The following table holds calculated values. It gives the ionisation energy and band gap for 18 films with (11-20) faces. The calculations used HSE06@PBE in GPAW. The structures used here were not relaxed with the same method. Their relaxation had been done with PBEsol.

```
crystal          crystal structure              film  ionisation energy (eV)  band gap (eV)
AlIn2As3(11-20)               P3m1             8.4 Å                   5.433          1.735
AlAgO2(11-20)                 R-3m             7.2 Å                   6.125          2.774
Li2HCl(11-20)                 R-3m             5.0 Å                   5.817          4.340
HfSiC2(11-20)               P6_3mc             5.0 Å                   4.261          0.916
LiGaO2(11-20)                 R-3m             8.7 Å                   7.281          4.290
MgGeO3(11-20)                  R-3             9.9 Å                   8.293          4.364
Li3AgPCl(11-20)                R3m             3.5 Å                   3.871          2.023
Cd2SeS(11-20)                 P3m1             6.3 Å                   6.532          2.739
Al2GaP3(11-20)                P3m1             7.7 Å                   6.111          2.040
AlB3N4(11-20)                 P3m1             5.4 Å                   6.377          3.746
BeO(11-20)                wurtzite             8.1 Å                   8.668          7.609
K4HgP2(11-20)                 R-3m             8.4 Å                   3.148          0.953
BaCaS2(11-20)                 R-3m             6.3 Å                   4.351          2.509
MgZnO2(11-20)                  R3m             8.1 Å                   6.991          3.681
SiC(11-20)                wurtzite  10.8 Å, H-capped                   5.638          3.751
ZnS(11-20)                wurtzite            11.3 Å                   6.951          3.787
CaHfO2F2(11-20)                R3m             5.5 Å                   8.424          6.183
Al2GaAs3(11-20)               P3m1             6.0 Å                   5.629          0.859
```

The largest band gap belongs to BeO(11-20). The smallest band gap belongs to Al2GaAs3(11-20). Where the ionisation energy is higher, the band gap is usually larger too. MgZnO2(11-20) and Li2HCl(11-20) form an exception. MgZnO2(11-20) has the higher ionisation energy of the two, with 6.991 eV against 5.817 eV. Its band gap, however, is smaller, with 3.681 eV against 4.340 eV. Consider the 6 crystals that contain oxygen. Their band gap has a mean of 4.817 eV. The other crystals have a mean band gap of 2.450 eV.